Computed Young's modulus, Poisson's ratio and volume per atom across crystals that contain tantalum

For 6 crystals that contain tantalum, Young's modulus, Poisson's ratio and volume per atom were calculated with SIESTA at the LDA level, and the results are collected below.

| crystal | Young's modulus (GPa) | Poisson's ratio | volume per atom (Å³) |
|---|---|---|---|
| TaVN2 (P-3m1) | 572 | 0.24 | 9.4 |
| Ta3W5 (Pmmm) | 315 | 0.32 | 16.0 |
| TaNbP2 (Imm2) | 305 | 0.27 | 15.3 |
| TaPd (P4/nmm) | 191 | 0.37 | 15.7 |
| TaNbSi2 (P4/mmm) | 182 | 0.32 | 16.3 |
| CsRb2TaO8 (I-42m) | 43 | 0.34 | 16.0 |

The largest volume per atom in the table belongs to TaNbSi2, at 16.3 Å³, and the smallest to TaVN2, at 9.4 Å³. Where the volume per atom is larger, the Young's modulus is usually lower. For Ta3W5 and TaPd, things go the other way: Ta3W5 leads in volume per atom with 16.0 Å³ against 15.7 Å³, but its Young's modulus is higher, at 315 GPa compared with 191 GPa.